The band gaps reported here for 8 crystals of space group Cm that contain sulfur are calculated values. I obtained them with LDA, as implemented in SIESTA, and list them in the table. I took the crystal structures from earlier relaxations performed with PBE+D3(BJ). I obtained the mean atomic mass from the chemical formula alone, not from the calculations.

| crystal | band gap (eV) | mean atomic mass (u) |
|---|---|---|
| Ga8Se7S | 0.7 | 71.42 |
| Al6TeSe2S3 | 1.1 | 45.30 |
| Ga6TeSe2S3 | 0.8 | 66.67 |
| W3MoSe5S3 | 0.7 | 94.88 |
| Nb4Te3S5 | 0.0 | 76.23 |
| Hf2TeSe2S | 0.0 | 112.43 |
| In3TeSeS | 0.2 | 97.18 |
| In6TeSe2S3 | 0.2 | 89.22 |

The series Al6TeSe2S3 1.1 eV, Ga6TeSe2S3 0.8 eV, In6TeSe2S3 0.2 eV differs only in one element, taken down a group, and the band gap falls monotonically along it. Crystals with a higher mean atomic mass tend to have a smaller band gap, although the trend is not strict. An exception is W3MoSe5S3: its mean atomic mass of 94.88 u is higher than that of Nb4Te3S5 (76.23 u), but its band gap is larger, 0.7 eV compared with 0.0 eV.